Calculated values of the formation energy and minimum direct gap are given below for 11 crystals of three elements. They were obtained with LDA, using SIESTA. Unlike the other quantities, the mean atomic mass follows from the formula and is not a calculated result.

| crystal | structure | formation energy (eV/atom) | minimum direct gap (eV) | mean atomic mass (u) |
|---|---|---|---|---|
| MgAl2H8 | P-3m1 | −0.1370 | 4.425 | 7.85 |
| CdPbSe2 | R3m | −0.3286 | 1.581 | 119.39 |
| TiPdGe | half-Heusler | −0.6624 | 1.526 | 75.64 |
| TiPtGe | half-Heusler | −0.8741 | 1.818 | 105.19 |
| LiHO | P4/nmm | −1.8177 | 4.182 | 7.98 |
| Ba2PCl | R-3m | −1.9015 | 1.077 | 85.27 |
| SnSiO4 | P321 | −2.2060 | 2.054 | 35.13 |
| SnPbF4 | P4/nmm | −2.5717 | 3.305 | 66.98 |
| SiP2O7 | P6_3/m | −2.6081 | 6.319 | 20.20 |
| SrSnO3 | Imma | −2.6254 | 1.896 | 50.87 |
| YScO3 | R-3 | −4.0134 | 4.551 | 36.37 |

Among the crystals listed, SiP2O7 has the largest minimum direct gap, at 6.319 eV, whereas the smallest minimum direct gap, 1.077 eV, belongs to Ba2PCl. The minimum direct gap tends to be smaller where the mean atomic mass is higher. An exception is provided by CdPbSe2 and Ba2PCl. The mean atomic mass is higher for CdPbSe2, at 119.39 u compared with 85.27 u, yet the minimum direct gap of CdPbSe2 is larger, at 1.581 eV compared with 1.077 eV. A similar exception is presented by TiPtGe relative to TiPdGe. The mean atomic mass of TiPtGe is higher (105.19 u against 75.64 u), while its minimum direct gap is larger, with 1.818 eV compared with 1.526 eV. Of the crystals listed, 5 contain oxygen. Their mean minimum direct gap is 3.800 eV, against 2.289 eV for the others.